## Calculated maximum zone-centre phonon frequency without LO shift, formation energy and density of states near the Fermi level for crystals of three elements

For 6 crystals of three elements I give here the maximum zone-centre phonon frequency without LO shift, formation energy and density of states near the Fermi level. The values come from my own calculations with vdW-DF-cx, run in VASP.

```
crystal,structure,"max. phonon at Γ, no LO shift (cm⁻¹)",formation energy (eV/atom),DOS within 0.2 eV of the Fermi level (states/eV per atom)
AlGaRu2,P4/mmm,327.22,-0.46,0.8
LaNbO3,cubic perovskite,674.28,-2.86,0.5
AlGaNi2,Heusler,309.61,-0.55,0.4
AlGaIr2,P4/mmm,369.97,-0.67,0.4
CdSnS2,P4/mmm,198.65,-0.58,0.2
CdPbS2,P4/mmm,191.51,-0.57,0.1
```

I see a general tendency for the density of states near the Fermi level to be higher in crystals whose maximum zone-centre phonon frequency without LO shift is higher. The tendency does not hold for LaNbO3 and AlGaRu2: with 674.28 cm⁻¹ the maximum zone-centre phonon frequency without LO shift of LaNbO3 is higher than the 327.22 cm⁻¹ of AlGaRu2, while the density of states near the Fermi level of LaNbO3, 0.5 states/eV per atom, is lower than that of AlGaRu2, 0.8 states/eV per atom.